For 8 crystals that contain rubidium, the effective hole mass and band gap below were calculated with mBJ in VASP. The geometries come from an earlier relaxation with another method, r2SCAN. Only the mean atomic mass is taken from the formula. The calculations do not supply it.

```
crystal     structure  mean atomic mass (u)  hole mass (mₑ)  band gap (eV)
RbGeI3            R3m                107.76            0.16          1.143
RbCdP          P4/nmm                 76.28            0.67          1.572
Rb2AgBiCl6      Fm-3m                 70.05            0.48          2.669
Rb2SnPbF6      P4/mmm                 61.08            0.37          3.106
Rb2GePbO4          C2                 64.35            3.58          3.911
Rb2CaH4        I4/mmm                 30.72            3.09          5.281
Rb2KAsF6        Fm-3m                 39.89            2.80          5.820
Rb2KInF6        Fm-3m                 43.88            3.00          8.742
```

The band gap ranges from 1.143 eV for RbGeI3 to 8.742 eV for Rb2KInF6. Where the mean atomic mass is higher, the band gap tends to be smaller. An exception: Rb2KInF6 has a higher mean atomic mass than Rb2CaH4 (43.88 u against 30.72 u), and still its band gap of 8.742 eV is larger than that of Rb2CaH4, 5.281 eV. The mean band gap is 5.889 eV among the 3 crystals that contain fluorine and 2.915 eV among the rest.